Crystals that contain strontium and their calculated formation energy, effective electron mass and band gap

The following table gives calculated values of formation energy, effective electron mass and band gap for 11 crystals that contain strontium. The calculations were carried out in GPAW at the PBEsol level. The mean atomic mass listed for each crystal follows from its formula alone and does not come from the calculations.

```
crystal         structure  formation energy (eV/atom)  electron mass (mₑ)  mean atomic mass (u)  band gap (eV)
SrTe2O6              Cmcm                     −1.6035                1.12                  48.8          1.975
SrCaZr2O6            Imm2                     −3.3750                0.71                  40.6          3.715
SrHf2PbO6        P4_2/mcm                     −2.9809                0.69                  74.8          3.200
BaSrAg4O4           I-4m2                     −1.1421                0.54                  72.0          1.597
NaSrHfNbO6          F-43m                     −2.9760                0.48                  47.8          2.498
SrSeO4              F-43m                     −1.4050                0.41                  38.4          2.997
SrPbSb4O12          P-31m                     −1.7300                0.39                  54.1          2.397
Sr3CaHf2Sn2O12        P-4                     −2.8647                0.38                  54.5          4.129
BaSrHfSnO6            I-4                     −2.8685                0.37                  61.8          4.039
SrGa2As2           P2_1/c                     −0.6107                0.31                  75.4          0.940
Sr3GeTe              P3m1                     −0.8129                0.23                  92.6          0.408
```

Crystals with a higher formation energy tend to have a smaller band gap, although the trend is not strict. One pair that departs from this trend is Sr3CaHf2Sn2O12 and SrHf2PbO6. Although the formation energy of Sr3CaHf2Sn2O12 is higher (−2.8647 eV/atom compared with −2.9809 eV/atom), its band gap of 4.129 eV is larger than the 3.200 eV found for SrHf2PbO6.

The formation energy of SrGa2As2, −0.6107 eV/atom, is the highest in the set, whereas that of SrCaZr2O6, −3.3750 eV/atom, is the lowest. Averaged over the 4 crystals that contain hafnium, the formation energy comes to −2.9225 eV/atom, compared with −1.5256 eV/atom for the others.